**Results for crystals of three elements: band gaps**

Listed in the table are the band gaps of 9 crystals of three elements, computed with PBE+D3(BJ) using the CP2K 2026.2 code. The structures themselves come from an earlier relaxation with PBE, not from the method used for the properties. The mean atomic mass was not obtained from the calculations but simply worked out from each formula.

| crystal | band gap (eV) | mean atomic mass (u) |
|---|---|---|
| MgSiO3 (C2/m) | 4.4 | 20.08 |
| SrMg2Sb2 (P-3m1) | 1.0 | 75.95 |
| Cu7AgO4 (R-3m) | 0.3 | 51.39 |
| Al2Ga3P5 (R3m) | 1.6 | 41.80 |
| In2BAs3 (P3m1) | 0.0 | 77.54 |
| MgGeO3 (C2/c) | 2.4 | 28.99 |
| TeSe3O12 (P-1) | 0.7 | 34.78 |
| Al3In4P7 (R3m) | 1.2 | 54.07 |
| AlGa2N3 (Cm) | 2.2 | 34.74 |

MgSiO3 stands out with the largest band gap in the table (4.4 eV), while the smallest band gap belongs to In2BAs3 (0.0 eV). As a rule, though not without exceptions, the crystals whose mean atomic mass is higher have a smaller band gap.

Look at SrMg2Sb2 and Cu7AgO4 to see that the rule is not strict: SrMg2Sb2 has a higher mean atomic mass (75.95 u against 51.39 u), but a larger band gap (1.0 eV against 0.3 eV). We see a further exception when Al3In4P7 is compared with TeSe3O12. Here Al3In4P7 has the higher mean atomic mass, 54.07 u against 34.78 u for TeSe3O12. Its band gap, however, is larger: 1.2 eV for Al3In4P7 and 0.7 eV for TeSe3O12. Averaged over the 3 crystals that contain magnesium, the band gap is 2.6 eV. For the remaining crystals the average is 1.0 eV. Measured band gaps are usually larger than those calculated with PBE+D3(BJ).